Formation energy, volume per atom and net spin moment per atom for a set of crystals that contain magnesium

For 6 crystals that contain magnesium, the formation energy, volume per atom and net spin moment per atom below were calculated with PBE+U in VASP 6.6.1. The mean atomic mass is not a calculated result. It follows from the formula.

| crystal | structure | formation energy (eV/atom) | volume per atom (Å³) | net moment per atom (μB) | mean atomic mass (u) |
|---|---|---|---|---|---|
| MgHfNiO4 | P4_122 | -2.935 | 11.8 | 0.29 | 46.5 |
| Mg3VB2O8 | Pmc2_1 | -2.933 | 9.9 | 0.07 | 19.5 |
| BaMg2V2O8 | R-3 | -2.875 | 13.4 | 0.00 | 32.0 |
| Mg2Zn7NiO10 | Cm | -1.950 | 12.3 | 0.10 | 36.2 |
| MgGa3CoO7 | Cmme | -1.796 | 13.2 | 0.00 | 33.7 |
| MgVAg5O6 | P-31c | -1.262 | 13.1 | 0.00 | 54.7 |

Where the net spin moment per atom is larger, the volume per atom tends to be smaller. Compare MgHfNiO4 and Mg3VB2O8: MgHfNiO4 has the larger net spin moment per atom (0.29 μB, 0.07 μB), but the larger volume per atom (11.8 Å³, 9.9 Å³). Averaged over the 3 crystals that contain vanadium, the net spin moment per atom is 0.02 μB, against 0.13 μB for the others.

Such calculations leave open whether every crystal here can be made. Some exist only on paper.